Sheets that contain selenium and their mean nearest-neighbour distance, density of states near the Fermi level and layer spacing

The table below lists the mean nearest-neighbour distance, density of states near the Fermi level and layer spacing of 7 sheets that contain selenium, all calculated with rev-vdW-DF2 in VASP.

| crystal | form | mean nearest-neighbour distance (Å) | DOS within 0.2 eV of the Fermi level (states/eV per atom) | layer spacing (Å) |
|---|---|---|---|---|
| Hf3Te2Se2S2 | 2 layers | 2.631 | 0.17 | 6.463 |
| HfSnSe4 | 3 layers | 2.693 | 0.28 | 6.199 |
| HfTaSe2S2 | 2 layers | 2.532 | 0.36 | 6.059 |
| GeBiSbSe4 | turned 180°, Se over Bi | 2.807 | 0.12 | 13.339 |
| TaMoSe2S2 | 3 layers | 2.475 | 0.57 | 6.274 |
| CuSe | 2 layers | 2.435 | 0.75 | 5.455 |
| TaSe2 | 4 layers | 2.605 | 0.66 | 6.270 |

On the whole, crystals with a higher density of states near the Fermi level have a smaller mean nearest-neighbour distance, though there are exceptions. The tendency does not always hold. For HfSnSe4 the density of states near the Fermi level is 0.28 states/eV per atom, for Hf3Te2Se2S2 it is 0.17 states/eV per atom. The mean nearest-neighbour distance of HfSnSe4 is 2.693 Å, which is larger than the 2.631 Å of Hf3Te2Se2S2. The density of states near the Fermi level spans from 0.12 states/eV per atom for GeBiSbSe4 up to 0.75 states/eV per atom for CuSe.